So what we're looking at is outward shift of the neighbours, maximum shift of a host atom and gap between filled and empty levels for 8 oxygen vacancies in crystals that contain oxygen, all calculated with r2SCAN in VASP 6.6.1.

```
crystal   crystal structure                                               defect  mean outward shift of neighbours (Å)  max. shift of a host atom (Å)  gap between filled and empty levels (eV)
Zr3TiO8                Immm            O vacancy (site 2 of 3), cell of 35 atoms                                  0.09                          0.093                                     0.000
Ca4Sb2O              I4/mmm                          O vacancy, cell of 34 atoms                                  0.06                          0.133                                     0.527
MgZnO2                 R-3m           O vacancy (next to 6 Mg), cell of 31 atoms                                  0.02                          0.017                                     0.704
ZnCdO2                 P3m1  O vacancy (next to 1 Cd and 3 Zn), cell of 31 atoms                                 -0.09                          0.468                                     0.893
Li3ClO                Pm-3m                          O vacancy, cell of 39 atoms                                  0.07                          0.070                                     2.161
YScSi2O7                 C2            O vacancy (site 1 of 4), cell of 32 atoms                                 -0.11                          0.349                                     3.154
BiAsO4               P2_1/c            O vacancy (site 3 of 4), cell of 23 atoms                                 -0.22                          0.236                                     3.619
Si3GeO8                  C2            O vacancy (site 1 of 4), cell of 23 atoms                                 -0.29                          0.770                                     5.225
```

A crystal with a larger maximum shift of a host atom here usually has a smaller outward shift of the neighbours, though it isn't a strict rule. Against the trend, the O vacancy in Zr3TiO8 has a larger maximum shift of a host atom than the O vacancy in MgZnO2, 0.093 Å against 0.017 Å, and an outward shift of the neighbours that is larger, 0.09 Å against 0.02 Å.